**Computed density, volume per atom and formation energy of crystals of three elements**

Using VASP with PBEsol, we calculated the density, volume per atom and formation energy of 13 crystals of three elements, and the results are collected in the table. Values of mean atomic mass follow from the formula alone.

| crystal | structure | density (g/cm³) | volume per atom (Å³) | mean atomic mass (u) | formation energy (eV/atom) |
|---|---|---|---|---|---|
| BaInBi | P6_3/mmc | 7.04 | 36.242 | 153.7 | −0.541 |
| Sn6BiAs3 | R-3m | 6.03 | 31.536 | 114.6 | 0.174 |
| KHgSe | C2/m | 5.84 | 30.186 | 106.2 | −0.686 |
| BaCd2S3 | Cmmm | 4.66 | 27.214 | 76.4 | −0.884 |
| NaMg14Ta | P-6m2 | 2.56 | 22.047 | 34.0 | 0.136 |
| Si3Sn2C | P3m1 | 4.42 | 20.907 | 55.6 | 0.611 |
| YTiSi | P4/nmm | 4.57 | 19.951 | 55.0 | −0.714 |
| PdPt3As8 | R-3 | 10.00 | 17.859 | 107.6 | −0.503 |
| FeCo2Pd2 | R3m | 10.30 | 12.462 | 77.3 | 0.070 |
| Al6Ni5Rh | P4/mmm | 6.45 | 11.985 | 46.5 | −0.743 |
| TaNb2C3 | P-3m1 | 10.14 | 10.992 | 67.1 | −0.655 |
| Mg2NbO3 | P-3m1 | 5.45 | 9.632 | 31.6 | −2.473 |
| Ge2B12C | Cm | 3.38 | 9.394 | 19.1 | 0.126 |

BaInBi has the largest volume per atom in the table, at 36.242 Å³, and Ge2B12C the smallest, at 9.394 Å³. As a rule, though not always, the entries with a higher mean atomic mass also show a larger volume per atom. Consider FeCo2Pd2 and NaMg14Ta. Although the mean atomic mass of FeCo2Pd2 is higher (77.3 u against 34.0 u), its volume per atom is smaller: 12.462 Å³ against 22.047 Å³. For BaCd2S3 and FeCo2Pd2, the mean atomic mass hardly differs (76.4 u against 77.3 u), while the volume per atom does (27.214 Å³ against 12.462 Å³).